**Point defects in crystals that contain copper: change in volume per atom and distance to the site's neighbours**

Below, 14 point defects in crystals that contain copper with their change in volume per atom and distance to the site's neighbours, each value calculated at the LDA level in the unnamed plane-wave code.

| crystal | crystal structure | defect | change in volume (%) | mean distance to neighbours (Å) |
|---|---|---|---|---|
| NiCu | P4/mmm | 6.25% Pt | 1.7 | 2.52 |
| Al4CuPt | R-3m | Cd-doped, cell of 24 atoms | 1.6 | 2.60 |
| LiNiCu2 | P4/mmm | Mg-doped, cell of 32 atoms | 1.5 | 2.51 |
| TiAlCu2 | Heusler | Zr-doped, cell of 32 atoms | 1.5 | 2.65 |
| CoNiCu2 | P4mm | Au-doped, −3.6% biaxial strain in the (001) plane, cell of 36 atoms | 1.3 | 2.52 |
| ZnCu2GeSe4 | I-4 | Pt-doped, cell of 32 atoms | 0.9 | 2.42 |
| Cu3Ag3Sn2 | Pmm2 | Cd-doped, −0.75% biaxial strain in the (100) plane, cell of 32 atoms | 0.4 | 2.83 |
| SrCuSO | Pm | As-doped, cell of 32 atoms | 0.1 | 2.28 |
| NiCu2 | fluorite | Co-doped, cell of 24 atoms | 0.0 | 2.30 |
| Al4Cu15 | P4/mmm | 12.5% Zn | -0.2 | 2.53 |
| Cu2AgSn | P2_1/m | 25% Fe | -0.9 | 2.70 |
| Cu2SeO | C2 | P-doped, cell of 32 atoms | -1.2 | 2.24 |
| Sr2Cu3Cl2O4 | I4/mmm | Se-doped, cell of 33 atoms | -1.3 | 2.92 |
| NiCu2Au | P2/m | 25% Li | -3.2 | 2.54 |

The distance to the site's neighbours of Se-doped Sr2Cu3Cl2O4 is the largest in the set (2.92 Å), and that of P-doped Cu2SeO is the smallest (2.24 Å). In this set, distance to the site's neighbours does not follow change in volume per atom in any clear way.